Crystals that contain thallium: calculated bulk modulus and elastic constant C13

Below are 8 crystals that contain thallium. Their bulk modulus and elastic constant C13 come from PBEsol calculations carried out in VASP.

```
crystal	bulk modulus (GPa)	C13 (GPa)
TlCuS2 (P-4m2)	67	58.16
TlSiP (R3m)	63	33.30
LiTlSe2 (I-42d)	31	27.24
LiTlGe (P6_3mc)	43	20.38
RbTlTe2 (P6_3/mmc)	26	17.22
Tl3I2Br (P4/mmm)	24	15.55
CaTl (CsCl type)	37	15.31
CsTiTlH6 (P3m1)	18	13.01
```

Of all entries, TlCuS2 has the highest bulk modulus (67 GPa) and CsTiTlH6 has the lowest (18 GPa). A higher bulk modulus tends to go with a higher elastic constant C13 in this table. For CaTl and RbTlTe2, the bulk modulus is 37 GPa and 26 GPa, and the elastic constant C13 is 15.31 GPa and 17.22 GPa. Here the crystal with the higher bulk modulus has the lower elastic constant C13, against the tendency.